Distance to the site's neighbours, substitution energy and change in volume per atom for point defects in crystals that contain tin

The table lists 6 point defects in crystals that contain tin with their distance to the site's neighbours, substitution energy and change in volume per atom, calculated with PBEsol in VASP.

```
crystal     crystal structure                      defect  mean distance to neighbours (Å)  substitution energy (eV)  change in volume (%)
Sn3N4                    P31c   S-doped, cell of 28 atoms                            2.500                    −0.142                  3.10
Si2Ge3Sn                   Cm  In-doped, cell of 24 atoms                            2.560                     0.336                 −0.42
Sn                   P6_3/mmc  As-doped, cell of 36 atoms                            2.743                     0.464                 −0.67
Si3Sn                   P-3m1   B-doped, cell of 32 atoms                            2.135                     0.776                 −2.86
BaSrCa2Sn2             Pmn2_1   K-doped, cell of 24 atoms                            3.385                     1.511                  1.39
Si2SnN4                    Pm  Cr-doped, cell of 28 atoms                            1.814                     2.981                  1.45
```

The distance to the site's neighbours does not follow the substitution energy in any clear way here.

Defect energies are given for neutral defects, with atoms exchanged with the pure elements.